Crystals of space group I4/mcm that contain oxygen compared by formation energy, maximum zone-centre phonon frequency without LO shift and density

The table lists the formation energy, maximum zone-centre phonon frequency without LO shift and density of 8 crystals of space group I4/mcm that contain oxygen, calculated with SevenNet-l3i5 in SevenNet.

| crystal | formation energy (eV/atom) | max. phonon at Γ, no LO shift (cm⁻¹) | density (g/cm³) |
|---|---|---|---|
| RbO3 | −0.643 | 1000 | 2.77 |
| ScAlO3 | −3.074 | 857 | 4.15 |
| ScGaO3 | −2.365 | 818 | 5.12 |
| YAlO3 | −3.265 | 744 | 5.26 |
| ScInO3 | −1.960 | 930 | 5.31 |
| CaRuO3 | −1.759 | 583 | 5.33 |
| CaTaO3 | −2.815 | 698 | 7.09 |
| CaOsO3 | −1.688 | 720 | 7.76 |

Crystals with a higher density mostly have a lower maximum zone-centre phonon frequency without LO shift. The tendency does not hold for ScInO3 and ScGaO3. Although ScInO3 has the higher density of the two (5.31 g/cm³, 5.12 g/cm³), its maximum zone-centre phonon frequency without LO shift of 930 cm⁻¹ is higher than the 818 cm⁻¹ of ScGaO3.